# Crystals of 5 elements compared by mean nearest-neighbour distance and formation energy

Each row gives one of 7 crystals of 5 elements. The columns hold the mean nearest-neighbour distance and formation energy, as calculated with r2SCAN in VASP 6.6.1.

```
crystal	structure	mean nearest-neighbour distance (Å)	formation energy (eV/atom)
CaLaTiFeO6	F-43m	2.096	-3.08
BaSrHfSnO6	P4/n	2.195	-3.14
BaSrTaSnO6	P4/mmm	2.199	-2.81
CdAg2HgAs2S6	P1	2.349	-0.29
Mg4Ga2Ag2Se3S5	P1	2.379	-1.09
Sc2TaNbRu4Si4	Pm	2.524	-0.82
Cd2Hg6Te6SeS	Pm	2.727	-0.29
```

- Sorting by mean nearest-neighbour distance roughly sorts by formation energy in the same direction. The match is not exact.
- Sc2TaNbRu4Si4 and CdAg2HgAs2S6 do not fit the tendency. The mean nearest-neighbour distance is 2.524 Å for Sc2TaNbRu4Si4 and 2.349 Å for CdAg2HgAs2S6. The formation energy is -0.82 eV/atom for Sc2TaNbRu4Si4 and -0.29 eV/atom for CdAg2HgAs2S6, so the formation energy of Sc2TaNbRu4Si4 is lower.
- The 3 crystals that contain oxygen have a mean formation energy of -3.01 eV/atom. The others have a mean of -0.62 eV/atom.

Some of these crystals exist only on paper. The calculations do not tell which of them can be made.